Calculated values of minimum direct gap and minimum optical phonon frequency for crystals of space group Imm2

We calculated the minimum direct gap and minimum optical phonon frequency of 9 crystals of space group Imm2 with PBEsol, running SIESTA, and the values are set out in the table below.

```
crystal,minimum direct gap (eV),min. optical phonon at Γ (cm⁻¹)
K2TiBr2Cl4,1.36,-27.6
Rb2TiBr2Cl4,1.41,36.2
AlIn2SbP2,0.33,50.6
Si4GeSn,0.27,72.7
AlGa2As2P,1.28,76.5
SiGe5,0.29,76.6
YScInN3,1.44,121.8
NaNO2,2.51,128.9
TaNbN2,0.62,194.7
```

The values of the minimum direct gap spanned the range between Si4GeSn, with 0.27 eV, and NaNO2, with 2.51 eV. In this table, knowing the minimum optical phonon frequency of a crystal said little about its minimum direct gap. Negative values in the phonon table were read as imaginary frequencies. Where one appeared, the structure was taken to be unstable in the form considered.